## Volume per atom and band gap of crystals that contain gallium

We calculated volume per atom and band gap for 9 crystals that contain gallium with revPBE, running VASP. The values follow. Unlike the other columns, mean atomic mass is taken from the formula, not calculated.

```
crystal   structure  volume per atom (Å³)  band gap (eV)  mean atomic mass (u)
GaAuRe2      P4/mmm                 15.44           0.00                   160
GaAuRu2      P4/mmm                 15.15           0.00                   117
GaAuMo2      P4/mmm                 16.12           0.00                   115
Ga4InP5       I-4m2                 22.34           1.14                    55
Ga4InN5       I-4m2                 12.77           0.80                    46
Y2GaInO6      P-6m2                 13.89           2.15                    46
YSc2GaN4     I4/mmm                 12.27           0.60                    38
YScGa2O6         R3                 11.88           3.26                    37
GaAl3N4       Pm-3m                  8.89           1.67                    26
```

Averaged over the 3 crystals that contain gold, the band gap is 0.00 eV, against 1.60 eV for the rest. Where the band gap is larger, the mean atomic mass is mostly lower. An exception is Ga4InP5. Its band gap, 1.14 eV, is larger than that of YSc2GaN4, 0.60 eV, but its mean atomic mass, 55 u, is higher than the 38 u of YSc2GaN4. With revPBE, calculated band gaps usually come out smaller than measured.